**Aluminium-doped crystals: substitution energy, density of states near the Fermi level and change in volume per atom**

Here are substitution energy, density of states near the Fermi level and change in volume per atom for 8 aluminium-doped crystals. None of these are measured. They were calculated with PBEsol in GPAW.

```
crystal  crystal structure                      defect  substitution energy (eV)  DOS within 0.4 eV of the Fermi level (states/eV per atom)  change in volume (%)
SiSnC2                 R3m  Al-doped, cell of 28 atoms                      -1.6                                                      0.125                  -2.0
Si4GeC                P3m1  Al-doped, cell of 24 atoms                       0.1                                                      0.162                  -1.0
CdSnSe2             P4/mmm  Al-doped, cell of 32 atoms                       0.0                                                      0.193                  -0.3
Ge                    Ia-3  Al-doped, cell of 32 atoms                       0.1                                                      0.186                  -0.2
WGe2                I4/mmm  Al-doped, cell of 27 atoms                      -0.5                                                      0.275                  -0.2
BaGa2H2              P-3m1  Al-doped, cell of 30 atoms                       0.2                                                      0.070                   0.4
Si6Ge5C               P3m1  Al-doped, cell of 36 atoms                       0.5                                                      0.122                   0.4
Li3Ga2                R-3m  Al-doped, cell of 35 atoms                       0.4                                                      0.180                   0.5
```

Al-doped Li3Ga2 has the largest change in volume per atom, at 0.5 %. Al-doped SiSnC2 has the smallest, at -2.0 %. As a rule, a higher substitution energy comes with a larger change in volume per atom. The rule is not strict. The tendency does not hold for Al-doped Si4GeC and Al-doped WGe2. The substitution energy is 0.1 eV for Al-doped Si4GeC and -0.5 eV for Al-doped WGe2. The change in volume per atom is -1.0 % for Al-doped Si4GeC and -0.2 % for Al-doped WGe2, so smaller for Al-doped Si4GeC. Consider the 3 crystals that contain carbon. On average their change in volume per atom is -0.9 %. The remaining crystals average 0.0 %.

Two conventions apply. The defects are neutral, and atoms are exchanged with the pure elements.